Crystals that contain oxygen: Poisson's ratio, volume per atom, maximum zone-centre phonon frequency without LO shift and density

Calculations with CHGNet 0.3.0 in the chgnet package gave Poisson's ratio, volume per atom, maximum zone-centre phonon frequency without LO shift and density for 8 crystals that contain oxygen. The results are listed below.

```
crystal    structure  Poisson's ratio  volume per atom (Å³)  max. phonon at Γ, no LO shift (cm⁻¹)  density (g/cm³)
Re2MoO9         Cmmm            0.266                  15.1                                 727.2            5.611
Sr2VAlO6       Fm-3m            0.293                  11.3                                 645.8            5.115
Sr3HfVO7        I4mm            0.299                  14.1                                 633.8            5.922
La2AlNiO6     P4/mmm            0.298                  11.3                                 608.0            6.724
Sr2TiMnO6     P4/mmm            0.271                  12.0                                 591.5            5.192
Zr3WO8            P1            0.373                  12.3                                 582.3            6.602
AgSn2SbO6         R3            0.353                  15.1                                 578.6            6.192
InFe2BiO6         R3            0.307                  12.3                                 544.3            7.172
```

Crystals with a higher maximum zone-centre phonon frequency without LO shift mostly have a lower Poisson's ratio. Sr3HfVO7 and Sr2TiMnO6 break the trend. The maximum zone-centre phonon frequency without LO shift is higher for Sr3HfVO7 (633.8 cm⁻¹) than for Sr2TiMnO6 (591.5 cm⁻¹). The Poisson's ratio is higher for Sr3HfVO7 (0.299) than for Sr2TiMnO6 (0.271). Zr3WO8 has the highest Poisson's ratio in the table, 0.373. The lowest Poisson's ratio belongs to Re2MoO9, with 0.266. Of the crystals in the table, 3 contain strontium. Mean Poisson's ratio of this group: 0.288. Mean Poisson's ratio of the others: 0.319.